**Results for crystals of space group Pm-3m: densities of states near the Fermi level**

Here we turn to 8 crystals of space group Pm-3m. Their densities of states near the Fermi level, as listed in the table, come from calculations with PBEsol performed in FLEUR MaX-R8.1. Geometries were taken from an earlier relaxation with r2SCAN. The mean atomic mass is not a calculated result. It follows directly from the chemical formula.

```
crystal,DOS within 0.2 eV of the Fermi level (states/eV per atom),mean atomic mass (u)
Hf4BN3,0.28,96
La3AlN,0.53,92
Zr3HfC4,0.14,63
Hf3TaC4,0.18,96
LaB6,0.14,29
Ti4BN3,0.37,31
Zr4BN3,0.32,52
LaPd3B,0.88,94
```

Ordering the crystals by density of states near the Fermi level does not bring any clear order into their values of mean atomic mass. The series Ti4BN3 0.37 states/eV per atom, Zr4BN3 0.32 states/eV per atom, Hf4BN3 0.28 states/eV per atom descends one group of the periodic table, and the density of states near the Fermi level decreases steadily along it.